For 10 crystals of space group C2/m that contain sulfur, we calculated the band gaps with SCAN in VASP, and the results are gathered in the table below. The crystal structures were not relaxed with the same method. That step had already been done with PBE+D3(BJ). We should keep in mind that the mean atomic mass comes from the formula alone, not from the calculations.

```
crystal    band gap (eV)  mean atomic mass (u)
Sb6Te8S             0.00                 118.9
Sb4Te3S3            0.00                  96.6
Ta2Se3S2            0.00                  94.7
Ta2S5               0.00                  74.6
InS                 1.06                  73.4
ZrHf2S6             1.05                  71.2
Sb2S3               0.97                  67.9
TiSnSe2S2           0.00                  64.8
NbS2Br2             1.58                  63.4
NiPS3               1.60                  37.2
```

There is a general tendency for the band gap to be smaller in crystals whose mean atomic mass is higher. Not every pair follows this. Although InS has a higher mean atomic mass than TiSnSe2S2 (73.4 u against 64.8 u), its band gap is larger (1.06 eV against 0.00 eV). Ta2S5 and InS have nearly the same mean atomic mass (74.6 u and 73.4 u), yet their values of band gap differ clearly: 0.00 eV against 1.06 eV.